Table of lattice parameter a, lattice parameter b and density of states near the Fermi level for crystals of space group Pmmm

The lattice parameter a, lattice parameter b and density of states near the Fermi level of 14 crystals of space group Pmmm follow. They were calculated with SIESTA 5.4.2, using RPBE.

| crystal | a (Å) | b (Å) | DOS within 0.2 eV of the Fermi level (states/eV per atom) |
|---|---|---|---|
| MoSnO4F2 | 3.88 | 4.19 | 0.230 |
| AlInBi2 | 3.44 | 5.52 | 0.452 |
| HfMoO4F2 | 3.92 | 4.17 | 0.259 |
| ZrMoO4F2 | 3.92 | 4.18 | 0.245 |
| ZrHfSi2 | 3.80 | 3.94 | 0.453 |
| TiTaPtRu | 3.72 | 4.09 | 1.028 |
| ZrTiSi2 | 3.81 | 3.88 | 0.538 |
| Cd3SeC | 3.88 | 4.35 | 0.146 |
| CoIrRuW | 3.77 | 3.80 | 0.579 |
| NbCoIrRu | 3.81 | 3.84 | 0.887 |
| ZrTaSi2 | 3.77 | 3.81 | 0.523 |
| Cd3TeC | 3.82 | 4.43 | 0.267 |
| Cd3CS | 3.89 | 4.28 | 0.069 |
| ZrNbSi2 | 3.76 | 3.83 | 0.580 |

Of all entries, TiTaPtRu has the highest density of states near the Fermi level: 1.028 states/eV per atom. At the other end is Cd3CS, with 0.069 states/eV per atom. The lattice parameter a and the density of states near the Fermi level tend to move in opposite directions. A larger lattice parameter a usually comes with a lower density of states near the Fermi level. An exception: NbCoIrRu has a larger lattice parameter a than AlInBi2 (3.81 Å against 3.44 Å). Its density of states near the Fermi level is higher all the same (0.887 states/eV per atom against 0.452 states/eV per atom). Whether each crystal can be made remains open. Some appear only on paper.